The table lists the volume per atom and density of 18 crystals that contain tin, calculated with rev-vdW-DF2 in VASP. The mean atomic mass is not a calculated result but follows directly from the chemical formula.

```
crystal              volume per atom (Å³)  density (g/cm³)  mean atomic mass (u)
NbFeSn2O6 (Pmm2)                     13.8             5.81                    48
PbSnS2 (R-3m)                        25.5             6.35                    98
NaSn2As2 (R-3m)                      26.2             5.21                    82
Cd3SnS4 (P4/mmm)                     21.4             5.67                    73
ZrNbSn2Se4S4 (P3m1)                  23.7             5.05                    72
ZnGe2SnTe5 (P3m1)                    27.8             6.41                   107
Sn4SeS3 (Imm2)                       24.8             5.44                    81
Ge2Sn5C5 (P3m1)                      16.8             6.57                    67
VSn2Se6 (R-3)                        23.9             5.88                    85
TiSiSnC (R3m)                        16.6             5.16                    52
GeSnSe2S2 (Pm)                       23.0             4.98                    69
Sn4TeSeS2 (Pm)                       27.4             5.65                    93
ZrVSnSe6 (P3m1)                      23.8             5.71                    82
SnPbO2 (Cmc2_1)                      18.2             8.15                    89
Pd4SnTe5Se5 (P3m1)                   23.2             7.52                   105
SnSe2 (P6_3mc)                       26.3             5.83                    92
ZrSnS4 (C2/m)                        22.9             4.08                    56
WSn2Se4S2 (P3m1)                     23.2             6.37                    89
```

The volume per atom is largest for ZnGe2SnTe5 (27.8 Å³) and smallest for NbFeSn2O6 (13.8 Å³). Crystals with a larger volume per atom tend to have a higher mean atomic mass as well. Compared with Pd4SnTe5Se5, NaSn2As2 has a larger volume per atom (26.2 Å³ against 23.2 Å³) but a lower mean atomic mass (82 u against 105 u), contrary to the trend. The mean volume per atom is 26.1 Å³ among the 3 crystals that contain tellurium and 22.0 Å³ among the rest.